Below are 9 phosphorus-doped crystals that contain germanium with their maximum gap near the Fermi level and substitution energy, as calculated using CP2K with PBE.

| crystal | crystal structure | defect | max. gap near the Fermi level (eV) | substitution energy (eV) |
|---|---|---|---|---|
| Si9Ge | Cm | P-doped, cell of 30 atoms | 0.76 | 0.299 |
| Si7Ge3 | C2 | P-doped, cell of 30 atoms | 0.72 | 0.351 |
| GeBi2Te4 | – | P-doped, sheet, cell of 28 atoms | 0.60 | 1.104 |
| SiGe | zinc blende | P-doped, cell of 32 atoms | 0.57 | 0.440 |
| Si2Ge | P-3m1 | P-doped, +1% biaxial strain in the (0001) plane, cell of 24 atoms | 0.50 | 0.423 |
| Si3Ge2 | R-3m | P-doped, cell of 30 atoms | 0.44 | 0.422 |
| Si7Ge5 | P3m1 | P-doped, cell of 36 atoms | 0.43 | 0.481 |
| Ge3TeSeS | Cm | P-doped, cell of 24 atoms | 0.42 | 0.934 |
| Si13Ge3 | Cm | P-doped, cell of 32 atoms | 0.28 | 0.285 |

Of all entries, P-doped GeBi2Te4 has the highest substitution energy at 1.104 eV, while P-doped Si13Ge3 has the lowest at 0.285 eV. Across these crystals, substitution energy shows no clear dependence on maximum gap near the Fermi level. All defects are taken as neutral. Their energies refer to atoms exchanged with the pure elements.